**Table of crystals of two elements with volume per atom and minimum direct gap**

For 11 crystals of two elements I calculated the volume per atom and minimum direct gap with PBEsol+SOC, using VASP, and collected the results in the table below.

```
crystal           volume per atom (Å³)  minimum direct gap (eV)
ThO2 (fluorite)                 14.320                     4.40
LiCl (rock salt)                16.276                     6.30
SiO2 (Fd-3m)                    17.136                     5.47
KF (rock salt)                  18.692                     6.12
RbF (rock salt)                 21.972                     5.72
NaCl (rock salt)                21.995                     4.96
MgS (wurtzite)                  22.521                     3.31
MgSe (wurtzite)                 26.147                     2.42
SnO2 (Fd-3m)                    28.805                     1.61
SnTe (rock salt)                31.108                     0.23
MgTe (wurtzite)                 33.446                     2.12
```

In this set, LiCl has the largest minimum direct gap, 6.30 eV, and SnTe the smallest, 0.23 eV. Looking down the columns, crystals with a larger volume per atom usually show a smaller minimum direct gap.

For KF and ThO2, the volume per atom is 18.692 Å³ and 14.320 Å³, and the minimum direct gap is 6.12 eV and 4.40 eV. Here the crystal with the larger volume per atom has the larger minimum direct gap, against the tendency. A clean example is MgS 3.31 eV, MgSe 2.42 eV, MgTe 2.12 eV: one element runs down its group and the minimum direct gap decreases steadily.